# Computed distance to the site's neighbours and change in volume per atom for point defects in crystals that contain germanium

We calculated the distance to the site's neighbours and change in volume per atom of 15 point defects in crystals that contain germanium with MACE-MPA-0 in MACE 0.3.16 and list the results below.

```
crystal     crystal structure                      defect  mean distance to neighbours (Å)  change in volume (%)
Zr5Ge3               P6_3/mcm                    8.33% Ga                           2.9681                 0.178
Ta2NbGe6                 C222                    4.17% Si                           2.7668                −0.491
Ti8Si7Ge                 Pmmm  Al-doped, cell of 32 atoms                           2.7649                −0.147
SiGeSn                   P3m1  Bi-doped, cell of 36 atoms                           2.7177                 1.694
SiGe4Sn3                 P3m1  Al-doped, cell of 32 atoms                           2.6015                 0.874
Si3Ge2Sn                 P3m1  In-doped, cell of 24 atoms                           2.5929                 0.143
SiGe2                    P3m1                    12.5% In                           2.5873                 4.450
Si7Ge                      R3  Al-doped, cell of 32 atoms                           2.4884                 0.362
Si3Ge4Sn2C               Imm2  Al-doped, cell of 30 atoms                           2.4629                 0.708
Si4Ge5Sn                   Cm  Ga-doped, cell of 30 atoms                           2.4517                 0.560
SiGe3C4                 P-43m  Bi-doped, cell of 32 atoms                           2.2469                 3.684
Si5Ge2C3                   Cm                     11.1% B                           1.9968                 0.548
GeO2                   rutile   V-doped, cell of 24 atoms                           1.9445                 1.211
Ge2SiN4                 I-42d  Ga-doped, cell of 28 atoms                           1.9301                −0.244
ZrGeO4                 I4_1/a  Si-doped, cell of 24 atoms                           1.6824                −1.338
```

The distance to the site's neighbours and the change in volume per atom show no clear relation in this table. Although the distance to the site's neighbours is almost equal for the two crystals (2.6015 Å for Al-doped SiGe4Sn3, 2.5873 Å for SiGe2 with 12.5% In), they differ clearly in change in volume per atom (0.874 % against 4.450 %).